Crystals that contain antimony: density, Debye temperature and longitudinal speed of sound

Here are 11 crystals that contain antimony, each with its density, Debye temperature and longitudinal speed of sound. The numbers come from calculations with PBEsol, run in VASP.

| crystal | density (g/cm³) | elastic Debye temperature (K) | longitudinal speed of sound (km/s) |
|---|---|---|---|
| Na2SbPN4 (I-4) | 4.06 | 493.2 | 6.2 |
| GeSb2O6 (P-31m) | 5.81 | 412.8 | 5.5 |
| Ir7Sb (Fm-3m) | 20.71 | 391.1 | 5.2 |
| SnSb2O6 (P-31m) | 5.93 | 373.6 | 5.2 |
| Al3Sb2As (Imm2) | 4.09 | 307.2 | 5.0 |
| CuSbS2 (P3m1) | 5.18 | 299.0 | 4.9 |
| Al2BSb3 (P3m1) | 4.67 | 301.4 | 4.8 |
| Al4GaSb5 (I-4) | 4.47 | 274.9 | 4.5 |
| In5Sb3P2 (R3m) | 5.40 | 216.4 | 3.8 |
| AgSbTe2 (R-3m) | 7.47 | 189.8 | 3.5 |
| SbNO (I2_12_12_1) | 4.22 | 184.7 | 2.8 |

As a rule, the Debye temperature is higher where the longitudinal speed of sound is higher. The tendency does not hold for CuSbS2 and Al2BSb3. Of the two, CuSbS2 has the higher longitudinal speed of sound, at 4.9 km/s compared with 4.8 km/s. But its Debye temperature of 299.0 K is lower than the 301.4 K of Al2BSb3. Of all the crystals here, Na2SbPN4 has the highest Debye temperature, at 493.2 K. SbNO has the lowest, at 184.7 K.